For 10 crystals that contain cobalt, the maximum atomic spin moment, degree of spin polarisation near the Fermi level and density of states near the Fermi level were calculated with PBE in SIESTA. The values are collected in the following table. The geometries had been optimized with LDA prior to the calculations reported here. The mean atomic mass requires no calculation, since it is determined by the formula alone.

```
crystal,structure,mean atomic mass (u),max. spin moment of an atom (μB),degree of spin polarisation (%),DOS within 0.2 eV of the Fermi level (states/eV per atom)
FeCoC2O6,R-3,23.5,3.722,100,0.7
Fe3CoNiPd,P4mm,65.3,2.881,68,1.0
Fe3CoNiPt,P4mm,80.0,2.861,66,0.9
FeCoNiPt,P4mm,92.1,2.753,69,1.0
Fe3CoNiPt,P3m1,80.0,2.696,46,0.8
Co5NiPd2,P3m1,70.8,1.751,60,0.9
Co3Ni3Pt2,P-4m2,92.9,1.726,65,1.2
Co2Ni2Cu,R3m,59.8,1.608,68,1.0
La2Co3AuSi4,P-4m2,76.4,1.052,10,0.7
LaCo3B,Pm-3m,65.3,0.222,51,0.7
```

The maximum atomic spin moment ranges from 0.222 μB for LaCo3B to 3.722 μB for FeCoC2O6. The table shows a tendency for the maximum atomic spin moment to be larger in crystals whose degree of spin polarisation near the Fermi level is higher.

The trend does not hold for Co2Ni2Cu and Fe3CoNiPt (P3m1). Although the degree of spin polarisation near the Fermi level of Co2Ni2Cu is higher, at 68 % compared with 46 %, its maximum atomic spin moment is smaller: 1.608 μB against 2.696 μB. A mean maximum atomic spin moment of 2.983 μB is found for the 5 crystals that contain iron, compared with 1.272 μB for the rest.